For 12 crystals of three elements, minimum direct gap, static permittivity, electronic permittivity and minimum optical phonon frequency were calculated with PBEsol using the unnamed code. The results are tabulated below.

```
crystal	structure	minimum direct gap (eV)	static relative permittivity	electronic relative permittivity	min. optical phonon at Γ (cm⁻¹)
CaGeO3	R-3	4.31	12	3.86	186
Al5B3N8	Pm	3.79	12	4.88	151
Sc3InN4	R-3m	1.60	47	10.03	109
HfSO	P2_13	3.48	16	7.33	104
YClO	P4/nmm	4.86	17	4.42	99
TiSi2O6	C2	4.36	6	2.89	74
Al4GaP5	R3m	2.10	11	8.74	63
Th2SeN2	I4/mmm	1.75	42	9.08	61
ScAuO2	P6_3/mmc	1.90	15	7.70	47
Al11InO17	P6_3/mmc	3.85	15	3.27	36
Zn5Cd2S7	R3m	1.42	9	6.18	29
AlAgS2	P6_3/mmc	1.85	10	7.32	18
```

The electronic permittivity and the minimum direct gap largely run against each other: a higher electronic permittivity usually comes with a smaller minimum direct gap. Against this tendency, Al4GaP5 has a higher electronic permittivity than Zn5Cd2S7 (8.74 against 6.18) and still a larger minimum direct gap (2.10 eV against 1.42 eV). Separating the 6 crystals that contain oxygen gives a mean minimum direct gap of 3.79 eV for them and 2.08 eV for the rest.